### Computed mean nearest-neighbour distance and density of states near the Fermi level for films with (001) faces that contain nitrogen

Listed below are 13 films with (001) faces that contain nitrogen together with their mean nearest-neighbour distance and density of states near the Fermi level. These values were obtained from PBEsol calculations in VASP.

```
crystal	crystal structure	film	mean nearest-neighbour distance (Å)	DOS within 0.2 eV of the Fermi level (states/eV per atom)
Ti2CrN3(001)	Immm	8.8 Å	2.0146	0.413
TiN(001)	rock salt	10.5 Å	2.0604	0.414
ZrTi4N5(001)	Immm	22.7 Å	2.0804	0.436
Sc3Ti2N5(001)	–	11 Å, Ti at the surface	2.0843	0.302
Ti3CN2(001)	I4/mmm	19.1 Å	2.0879	0.345
TiNbN2(001)	I4_1/amd	10.7 Å	2.0889	0.491
Nb2CN(001)	Pmmn	6.3 Å	2.1271	0.571
HfNb2CN2(001)	Immm	9.4 Å	2.1400	0.365
HfNbN2(001)	Pmmn	10.5 Å	2.1763	0.382
HfN(001)	rock salt	6.8 Å	2.1855	0.310
Zr2HfN3(001)	Immm	9.6 Å	2.1898	0.366
ZrHfN2(001)	I4_1/amd	4.5 Å	2.1955	0.486
Hf3SiCN(001)	–	14 Å, Si at the surface	2.2495	0.541
```

At 0.571 states/eV per atom, the density of states near the Fermi level of Nb2CN(001) is the highest in this set. That of Sc3Ti2N5(001), at 0.302 states/eV per atom, is the lowest. From these data, no systematic connection between mean nearest-neighbour distance and density of states near the Fermi level can be identified.